The calculations used PBEsol in the unnamed code and cover 7 carbon vacancies. For each, the table gives the defect formation energy, outward shift of the neighbours and maximum shift of a host atom.

```
crystal  crystal structure                                     defect  defect formation energy (eV)  mean outward shift of neighbours (Å)  max. shift of a host atom (Å)
Si4GeC                P3m1                C vacancy, cell of 23 atoms                         -1.18                                -1.320                            1.3
Si2C3                  R3m  C vacancy (site 3 of 6), cell of 39 atoms                          1.50                                 0.143                            0.5
B4C                   R-3m  C vacancy (2-fold site), cell of 59 atoms                          0.54                                 0.261                            0.3
Si5SnC6               P3m1  C vacancy (site 5 of 6), cell of 47 atoms                          3.70                                 0.009                            0.1
Si4SnC5                 Cm  C vacancy (site 3 of 5), cell of 29 atoms                          4.47                                 0.009                            0.1
GeC                   P3m1  C vacancy (site 3 of 5), cell of 29 atoms                          2.54                                -0.073                            0.1
Ti4C3N                R-3m  C vacancy (site 1 of 2), cell of 31 atoms                          1.06                                 0.074                            0.1
```

In this table, the defect formation energy and the outward shift of the neighbours show no clear relation. The defects considered are neutral. Defect energies are given for atoms exchanged with the pure elements.